## Computed maximum atomic spin moment and lattice parameter c of crystals of space group I-42m

The table lists the maximum atomic spin moment and lattice parameter c of 6 crystals of space group I-42m, all calculated with optB88-vdW in SIESTA 5.4.2.

```
crystal     max. spin moment of an atom (μB)  c (Å)
CaRu2PbO6                              1.047   8.06
SrCaRu2O6                              1.198   8.02
BaCaRu2O6                              1.202   8.08
NaMn2InS4                              4.127  11.16
NaMn2InTe4                             4.247  12.59
NaMn2InSe4                             4.257  11.64
```

On the whole, the lattice parameter c is larger where the maximum atomic spin moment is larger. An exception is SrCaRu2O6: its maximum atomic spin moment is larger than that of CaRu2PbO6 (1.198 μB against 1.047 μB), yet its lattice parameter c is smaller (8.02 Å against 8.06 Å). The 3 crystals that contain indium have a mean maximum atomic spin moment of 4.210 μB, the remainder one of 1.149 μB. NaMn2InSe4 shows the largest maximum atomic spin moment in the table (4.257 μB), CaRu2PbO6 the smallest (1.047 μB). Moving down the group, the maximum atomic spin moment rises at some steps and falls at others (NaMn2InS4 4.127 μB, NaMn2InSe4 4.257 μB, NaMn2InTe4 4.247 μB).